# Table of basal-plane Drude plasma energy, mean nearest-neighbour distance and c-axis product of resistivity and mean free path for crystals of space group R-3m that contain copper

For 7 crystals of space group R-3m that contain copper, the basal-plane Drude plasma energy, mean nearest-neighbour distance and c-axis product of resistivity and mean free path were calculated with PBEsol. The program used was Quantum ESPRESSO 7.5. The table below shows the results.

```
crystal	basal-plane Drude plasma energy (eV)	mean nearest-neighbour distance (Å)	c-axis product of resistivity and mean free path (×10⁻¹⁶ Ω m²)
NiCu	5.87	2.47	10.82
NiCu3	6.62	2.48	10.15
AlNiCu2	6.03	2.50	12.35
Cu	8.70	2.51	7.03
AlCu2Pt	7.42	2.56	19.05
AlCu	8.67	2.58	10.34
CuRh	7.51	2.59	5.33
```

When the crystals are compared by basal-plane Drude plasma energy, those with a higher basal-plane Drude plasma energy mostly also have a larger mean nearest-neighbour distance. Cu and CuRh do not follow this tendency. Cu has the higher basal-plane Drude plasma energy (8.70 eV against 7.51 eV), but its mean nearest-neighbour distance is smaller (2.51 Å against 2.59 Å). CuRh has the largest mean nearest-neighbour distance, 2.59 Å. NiCu has the smallest, 2.47 Å.